# Table of volume per atom and density for crystals that contain sodium

Table lists 6 crystals that contain sodium with volume per atom and density, calculated with PET-MAD-S 1.6+D3(BJ) in UPET. Mean atomic mass: taken from the formula, not computed.

```
crystal               volume per atom (Å³)  density (g/cm³)  mean atomic mass (u)
Na2Se (antifluorite)                25.130            2.752                    42
NaBiS2 (P4/mmm)                     22.371            5.494                    74
Na2S (antifluorite)                 22.322            1.935                    26
RbNaH2 (P4/mmm)                     20.781            2.207                    28
NaLi2Sb (Heusler)                   18.737            3.514                    40
Na2O (antifluorite)                 13.410            2.558                    21
```

The largest volume per atom belongs to Na2Se (25.130 Å³) and the smallest to Na2O (13.410 Å³). In most rows a higher mean atomic mass goes with a larger volume per atom. NaLi2Sb and Na2S go against the trend. Mean atomic mass: 40 u and 26 u. Volume per atom: 18.737 Å³ and 22.322 Å³, so the volume per atom of NaLi2Sb is smaller. Group series Na2O 13.410 Å³, Na2S 22.322 Å³, Na2Se 25.130 Å³: volume per atom goes up at each step.